We calculated the formation energy and mean nearest-neighbour distance of 10 crystals that contain copper. The method was SevenNet-0, and the program was SevenNet. The results are in the table. The mean atomic mass was not a result of the calculations. It followed from the formula.

| crystal | structure | formation energy (eV/atom) | mean atomic mass (u) | mean nearest-neighbour distance (Å) |
|---|---|---|---|---|
| Al2CuAg | P3m1 | -0.042 | 56 | 2.624 |
| SrLaCuTeO6 | F-43m | -1.937 | 51 | 2.160 |
| Co6Cu5Ru3 | P3m1 | 0.135 | 70 | 2.502 |
| La2HfCuS6 | Fm-3m | -1.338 | 71 | 2.560 |
| Li3CuO3 | P4_2/mnm | -1.477 | 19 | 1.887 |
| ZrZnCu2Se4 | I-42m | -0.620 | 75 | 2.472 |
| Ta2Cu3Ag | P3m1 | 0.239 | 110 | 2.704 |
| ZnCdCu2F8 | Cccm | -1.819 | 38 | 1.980 |
| Zn4FeCu | P6/mmm | 0.030 | 63 | 2.497 |
| MgCuO2 | P3m1 | -1.539 | 30 | 1.974 |

Of all the crystals, Ta2Cu3Ag reached the largest mean nearest-neighbour distance: 2.704 Å. Li3CuO3 had the smallest mean nearest-neighbour distance: 1.887 Å. A larger mean nearest-neighbour distance generally went with a higher mean atomic mass. This was a tendency, not a strict rule. An exception appeared with Al2CuAg. Its mean nearest-neighbour distance of 2.624 Å exceeded the 2.472 Å of ZrZnCu2Se4. Its mean atomic mass of 56 u was nonetheless lower than that of ZrZnCu2Se4, which was 75 u.